A table of maximum atomic spin moment, volume per atom and formation energy for crystals of space group I4/mmm

Take 12 crystals of space group I4/mmm. Their maximum atomic spin moment, volume per atom and formation energy were worked out with PBE in VASP, and that is what the table shows. Unlike the other columns, the mean atomic mass follows from the formula alone.

```
crystal,max. spin moment of an atom (μB),volume per atom (Å³),mean atomic mass (u),formation energy (eV/atom)
BaMnPb2,3.80,33.39,152,-0.063
YMn4Sn8,3.37,21.99,97,0.054
Nd2SbO2,2.90,21.56,88,-2.578
PrNi2Sb2,2.10,20.61,100,-0.608
YV4Al8,0.00,16.64,39,-0.264
Fe2Pd3Pt2,2.88,14.57,117,-0.079
VMn4Al8,1.56,14.35,37,-0.184
ZrGa8Co4,0.00,14.07,68,-0.310
Sc2Nb2Fe4Si7,0.93,13.70,46,-0.665
V4Co4Ge7,0.00,13.39,63,-0.234
Ta4Ni4Si7,0.00,13.25,77,-0.561
LuFeC4,0.00,8.95,46,0.626
```

With volumes per atom of 14.35 Å³ and 14.07 Å³, VMn4Al8 and ZrGa8Co4 are practically level, while their maximum atomic spin moments, 1.56 μB and 0.00 μB, differ clearly. Looking across the table, a larger volume per atom tends to come with a larger maximum atomic spin moment. The tendency does not hold for every pair. YV4Al8 has the larger volume per atom (16.64 Å³ against 13.70 Å³ for Sc2Nb2Fe4Si7), yet its maximum atomic spin moment of 0.00 μB is smaller than that of Sc2Nb2Fe4Si7, at 0.93 μB. Of the crystals here, 3 contain manganese. Their mean maximum atomic spin moment is 2.91 μB, against 0.98 μB for the others. Usually PBE puts volumes slightly above the measured values, so densities end up slightly below them.